### Table of net spin moment per atom and density of states at the Fermi level for crystals that contain oxygen

This table gives net spin moment per atom and density of states at the Fermi level for 12 crystals that contain oxygen. The values are not measured. They were calculated with r2SCAN, using the unnamed code. All structures had first been relaxed with PBE. The properties were then calculated with another method.

```
crystal	net moment per atom (μB)	DOS at the Fermi level (states/eV per atom)
Nd2CuO4 (I4/mmm)	0.826	1.57
ZnCuSn2O6 (R3)	0.100	0.50
CeGd3O4 (Amm2)	3.182	0.41
Y2ScTiO6 (I4/m)	0.086	0.41
La2ScTiO6 (I4/m)	0.097	0.38
Ca2TiRuO6 (I4/m)	0.200	0.25
TiRuPb2O6 (I4/m)	0.200	0.25
TiRuPb2O6 (Fm-3m)	0.200	0.24
Sr2TiRuO6 (I4/m)	0.200	0.22
RbYCr2O6 (P4/mmm)	0.400	0.20
Sr2ZrVO6 (P4/mmm)	0.100	0.20
MoO2 (P4_2/mnm)	0.667	0.18
```

In this table, the net spin moment per atom and the density of states at the Fermi level show no clear relation. Nd2CuO4 has the highest density of states at the Fermi level, 1.57 states/eV per atom. MoO2 has the lowest, 0.18 states/eV per atom.